Point defects in crystals that contain oxygen: gap between filled and empty levels, outward shift of the neighbours and maximum shift of a host atom

The table lists the gap between filled and empty levels, outward shift of the neighbours and maximum shift of a host atom of 8 point defects in crystals that contain oxygen, calculated with r2SCAN in VASP 6.6.1.

```
crystal   crystal structure                                               defect  gap between filled and empty levels (eV)  mean outward shift of neighbours (Å)  max. shift of a host atom (Å)
TiO2                 rutile                         Ti vacancy, cell of 23 atoms                                       0.6                                 0.204                          0.562
Cu7AgO4                R-3m           Cu vacancy (site 2 of 3), cell of 23 atoms                                       0.0                                 0.144                          0.144
LiO                P6_3/mmc           Li vacancy (site 1 of 2), cell of 31 atoms                                       0.0                                 0.081                          0.121
ZrMnO3                  R3c                  Zr-on-Mn antisite, cell of 40 atoms                                       0.0                                -0.016                          0.057
SiGeO4                 Cmmm  O vacancy (next to 2 Ge and 1 Si), cell of 23 atoms                                       2.7                                -0.074                          0.168
HfVO4                Pmn2_1                   V-on-Hf antisite, cell of 24 atoms                                       0.2                                -0.085                          0.232
MgZnO2                 P3m1            O vacancy (site 6 of 6), cell of 35 atoms                                       1.8                                -0.129                          0.190
LaYAl2O6               Imm2                   Al-on-Y antisite, cell of 40 atoms                                       4.9                                -0.304                          0.555
```

The Ti vacancy in TiO2 and the Al-on-Y antisite in LaYAl2O6 have nearly the same maximum shift of a host atom (0.562 Å and 0.555 Å) but clearly different gaps between filled and empty levels (0.6 eV and 4.9 eV). The maximum shift of a host atom and the gap between filled and empty levels tend to rise together: a larger maximum shift of a host atom usually comes with a larger gap between filled and empty levels. The Ti vacancy in TiO2 runs against this tendency: its maximum shift of a host atom is larger than that of the O vacancy in SiGeO4 (0.562 Å against 0.168 Å), yet its gap between filled and empty levels is smaller (0.6 eV against 2.7 eV).